### Results: surface energy, mean nearest-neighbour distance and density of states near the Fermi level of films with (001) faces

The table below lists the surface energy, mean nearest-neighbour distance and density of states near the Fermi level of 13 films with (001) faces, all calculated with PBEsol in VASP 6.6.1.

```
crystal       crystal structure    film  surface energy (J/m²)  mean nearest-neighbour distance (Å)  DOS within 0.2 eV of the Fermi level (states/eV per atom)
Li(001)                     fcc   8.6 Å                  0.513                                 3.05                                                      0.537
Ni3Sn4(001)                C2/m  15.0 Å                  1.080                                 2.55                                                      0.556
RhSn(001)                 P2_13  10.3 Å                  1.211                                 2.64                                                      0.538
CoPdSi2(001)               P2_1  13.8 Å                  1.474                                 2.33                                                      0.447
ZrN(001)              rock salt  13.7 Å                  1.580                                 2.23                                                      0.298
VO2(001)                 rutile   4.2 Å                  1.645                                 1.80                                                      0.359
Al2Ni(001)                 Immm   4.0 Å                  1.656                                 2.58                                                      0.755
Ta2NbC3(001)               Cmcm   8.9 Å                  1.812                                 2.13                                                      0.358
RuO2(001)                rutile  10.8 Å                  1.978                                 1.90                                                      0.435
CoNiSi4(001)               C2/m  12.9 Å                  2.023                                 2.28                                                      0.363
Ni(001)                     fcc   3.5 Å                  2.579                                 2.37                                                      1.704
TaNi3(001)                 Pmmn   9.0 Å                  2.876                                 2.46                                                      0.610
VNi2(001)                  Immm  11.3 Å                  3.058                                 2.47                                                      1.193
```

There is a general tendency here: where the density of states near the Fermi level is higher, the mean nearest-neighbour distance is usually larger as well. Comparing Ni(001) and Li(001) shows an exception. The density of states near the Fermi level is higher for Ni(001) (1.704 states/eV per atom) than for Li(001) (0.537 states/eV per atom). The mean nearest-neighbour distance, however, is smaller for Ni(001) (2.37 Å) than for Li(001) (3.05 Å). Li(001) has the largest mean nearest-neighbour distance in the table, at 3.05 Å, while VO2(001) has the smallest mean nearest-neighbour distance, at 1.80 Å.